Calculated Young's modulus and elastic constant C44 of crystals that contain nitrogen

Calculated values (LDA, CP2K 2026.2) of the Young's modulus and elastic constant C44 for 9 crystals that contain nitrogen follow. The mean atomic mass is not a calculated result. It follows from the formula.

| crystal | Young's modulus (GPa) | mean atomic mass (u) | C44 (GPa) |
|---|---|---|---|
| InN (wurtzite) | 149.65 | 64.41 | 49.4 |
| ZnSiN2 (P3m1) | 258.14 | 30.37 | 78.7 |
| GaN (wurtzite) | 281.72 | 41.87 | 94.7 |
| GaInN2 (P3m1) | 194.04 | 53.14 | 62.4 |
| B2AsN (P3m1) | 339.16 | 27.64 | 132.2 |
| ScInN2 (P4/mmm) | 315.82 | 46.95 | 133.0 |
| AlBSbN (P-6m2) | 91.91 | 43.39 | 6.4 |
| GaAlN2 (P-4m2) | 295.74 | 31.18 | 169.0 |
| BN (P6_3/mmc) | 232.12 | 12.41 | 4.3 |

Crystals with a higher Young's modulus mostly have a higher elastic constant C44 as well. The tendency fails for B2AsN and GaAlN2. Although B2AsN has the higher Young's modulus (339.16 GPa against 295.74 GPa), its elastic constant C44 is lower (132.2 GPa against 169.0 GPa).